## Crystals that contain arsenic compared by maximum atomic spin moment, density and mean nearest-neighbour distance

For 13 crystals that contain arsenic, the maximum atomic spin moment, density and mean nearest-neighbour distance were calculated with PBE, using VASP. The results are collected in the table that follows. The mean atomic mass is included for reference. It depends only on the formula and not on any calculation.

```
crystal     structure  max. spin moment of an atom (μB)  mean atomic mass (u)  density (g/cm³)  mean nearest-neighbour distance (Å)
VAsO4            Cmcm                              1.83                    32             4.35                                1.764
BaCo2AsPO8         R3                              2.59                    38             4.78                                1.803
Mn2As          P4/nmm                              3.05                    62             7.45                                2.441
EuFe2As2       I4/mmm                              6.51                    83             8.09                                2.487
MnAg7As4        P-42m                              3.20                    92             7.30                                2.572
Y2AlCo2As        P4mm                              0.33                    66             5.95                                2.589
EuGaRu2As        I4mm                              6.47                   100             8.80                                2.612
NdRh2As2       P4/nmm                              3.06                   100             8.97                                2.628
YMnAs2         P4/nmm                              1.92                    73             6.56                                2.651
EuPdPtAs2      P4/nmm                              6.50                   121            10.06                                2.674
Mn4Sb3As        P-6m2                              3.26                    82             7.09                                2.677
LiNd2AgAs4      P-4m2                              2.91                    88             6.88                                2.811
CeIn2As2        P-3m1                              1.02                   104             6.42                                2.871
```

A larger maximum atomic spin moment usually goes along with a higher density, although the pattern is not strict. The trend fails for VAsO4 against Y2AlCo2As: VAsO4 leads in maximum atomic spin moment (1.83 μB against 0.33 μB), but its density is lower (4.35 g/cm³ against 5.95 g/cm³).